# Computed values of band gap and volume per atom for crystals that contain oxygen

This table records the band gap and volume per atom calculated for 10 crystals that contain oxygen. Quantum ESPRESSO was used with PBEsol throughout. Unlike the other columns, the mean atomic mass followed directly from the chemical formula.

```
crystal             structure  band gap (eV)  mean atomic mass (u)  volume per atom (Å³)
Ba4Se3O                 Pm-3m           1.30                100.28                 32.48
TaNbO5                   Cmcm           1.30                 50.55                 18.79
KNbO3                    C2/m           3.51                 36.00                 15.58
La2Hf2O7                Fd-3m           4.34                 67.89                 13.97
La4Hf3TiO14              R-3m           3.36                 61.95                 13.54
YOF                    P4/nmm           5.03                 41.30                 13.12
LiMnPO4                 P-42c           2.02                 22.41                 12.50
NaCaBO3                  C2/c           3.10                 20.31                 12.25
LiWO3        cubic perovskite           0.00                 47.76                 11.56
V3MoO8                   C2/m           0.00                 31.40                  9.97
```

Of the crystals in the table, Ba4Se3O had the largest volume per atom, at 32.48 Å³, and V3MoO8 the smallest, at 9.97 Å³. Crystals with a larger volume per atom mostly had a higher mean atomic mass as well. The tendency did not hold for TaNbO5 and La2Hf2O7. TaNbO5 had a volume per atom of 18.79 Å³ and a mean atomic mass of 50.55 u, while La2Hf2O7 had 13.97 Å³ and 67.89 u, so the larger volume per atom came with the lower mean atomic mass. As is usual for PBEsol, the calculated band gaps tend to fall below measured values.